The following table gathers the longitudinal speed of sound, density, transverse speed of sound and maximum zone-centre phonon frequency without LO shift of 14 crystals that contain silicon. All values come from calculations with MACE-MPA-0, carried out in MACE.

| crystal | structure | longitudinal speed of sound (km/s) | density (g/cm³) | transverse speed of sound (km/s) | max. phonon at Γ, no LO shift (cm⁻¹) |
|---|---|---|---|---|---|
| HfWSi4 | F222 | 6.14 | 8.895 | 3.5 | 342.6 |
| ErCo4Si | P-6m2 | 5.25 | 8.747 | 2.7 | 376.3 |
| Ti2PdPtSi2 | Pmn2_1 | 5.87 | 8.399 | 3.2 | 374.2 |
| HfTaMoSi6 | P2 | 7.02 | 7.840 | 4.0 | 373.7 |
| ZrHfSiB | P4/mmm | 5.63 | 7.601 | 3.1 | 406.5 |
| CoPdSi2 | Pmn2_1 | 6.19 | 6.962 | 3.2 | 377.9 |
| Ti3Co3Si2Sn | P-62m | 6.26 | 6.438 | 3.3 | 391.9 |
| Zr7NiSi8 | Pm | 6.37 | 5.557 | 3.7 | 371.2 |
| Nb2CrSi6 | C222 | 8.58 | 5.413 | 5.1 | 423.3 |
| CoNi4Si10 | R-3m | 7.21 | 4.768 | 3.4 | 345.4 |
| Si5PbN8 | Pm | 7.17 | 4.707 | 3.9 | 921.8 |
| TiSi2GeO8 | Immm | 9.91 | 4.652 | 5.9 | 864.4 |
| MgCu2SiSe3S | Cm | 4.60 | 4.295 | 2.2 | 426.9 |
| Si5SnC6 | P3m1 | 9.68 | 4.013 | 5.8 | 838.3 |

The transverse speed of sound ranges from 2.2 km/s for MgCu2SiSe3S up to 5.9 km/s for TiSi2GeO8. We can see a general tendency here: where the longitudinal speed of sound is higher, the transverse speed of sound is mostly higher as well. Looking closely, Ti3Co3Si2Sn and HfWSi4 do not fit the pattern. The longitudinal speed of sound is 6.26 km/s for Ti3Co3Si2Sn and 6.14 km/s for HfWSi4, while the transverse speed of sound is 3.3 km/s for Ti3Co3Si2Sn and 3.5 km/s for HfWSi4, so the transverse speed of sound of Ti3Co3Si2Sn is lower.